## Crystals of three elements and their density of states at the Fermi level, mean nearest-neighbour distance and density

This update covers 13 crystals of three elements, with the density of states at the Fermi level, mean nearest-neighbour distance and density of each calculated with rev-vdW-DF2 in VASP.

| crystal | structure | DOS at the Fermi level (states/eV per atom) | mean nearest-neighbour distance (Å) | density (g/cm³) |
|---|---|---|---|---|
| CuPH4 | Cmmm | 0.142 | 1.7607 | 3.3 |
| CuAsH4 | Cmmm | 0.171 | 1.8325 | 4.4 |
| CuSbH4 | Cmmm | 0.200 | 1.7557 | 4.9 |
| CuBiH4 | Cmmm | 0.211 | 1.7811 | 6.7 |
| VTeSe | P-3m1 | 0.211 | 2.5609 | 6.3 |
| CuPbO2 | P4mm | 0.240 | 2.0769 | 8.4 |
| Sn2PI | Pmc2_1 | 0.246 | 2.7342 | 5.3 |
| Sc2GeTe4 | R3m | 0.247 | 2.8514 | 5.5 |
| CoSBr | Pmmn | 0.277 | 2.2870 | 4.9 |
| CdGeS2 | I4/mcm | 0.358 | 2.4495 | 4.0 |
| CdGeSe2 | I4/mcm | 0.444 | 2.7849 | 6.2 |
| WSbI | P-6m2 | 0.914 | 2.8095 | 9.9 |
| WBiI | P-6m2 | 0.975 | 2.8674 | 11.3 |

As a rough rule here, the higher the density of states at the Fermi level, the larger the mean nearest-neighbour distance. A case that breaks the pattern is CoSBr next to VTeSe. Its density of states at the Fermi level is higher, 0.277 states/eV per atom compared with 0.211 states/eV per atom, and still its mean nearest-neighbour distance is smaller, 2.2870 Å compared with 2.5609 Å. The series CuPH4 0.142 states/eV per atom, CuAsH4 0.171 states/eV per atom, CuSbH4 0.200 states/eV per atom, CuBiH4 0.211 states/eV per atom changes one element down a group, and the density of states at the Fermi level goes up every time. WBiI comes out on top for density of states at the Fermi level with 0.975 states/eV per atom, while CuPH4 sits at the bottom with 0.142 states/eV per atom.